I ran LDA calculations in VASP for 6 crystals of space group Fd-3m, and the table collects their electronic permittivity, maximum zone-centre phonon frequency without LO shift and mean nearest-neighbour distance.

| crystal | electronic relative permittivity | max. phonon at Γ, no LO shift (cm⁻¹) | mean nearest-neighbour distance (Å) |
|---|---|---|---|
| NaLi3S2 | 4.16 | 543.10 | 2.3906 |
| K3NaS2 | 3.75 | 213.81 | 3.0384 |
| TiO2 | 3.25 | 1010.85 | 1.7952 |
| CO2 | 2.86 | 1405.00 | 1.3588 |
| SnO2 | 2.65 | 970.53 | 1.9027 |
| GeO2 | 2.36 | 1105.46 | 1.7088 |

Of all entries, NaLi3S2 has the highest electronic permittivity, at 4.16, and GeO2 has the lowest, at 2.36. As a rule, the higher the maximum zone-centre phonon frequency without LO shift, the lower the electronic permittivity, although the trend is not strict. One exception is NaLi3S2: its maximum zone-centre phonon frequency without LO shift is higher than that of K3NaS2 (543.10 cm⁻¹ against 213.81 cm⁻¹), yet its electronic permittivity is higher (4.16 against 3.75).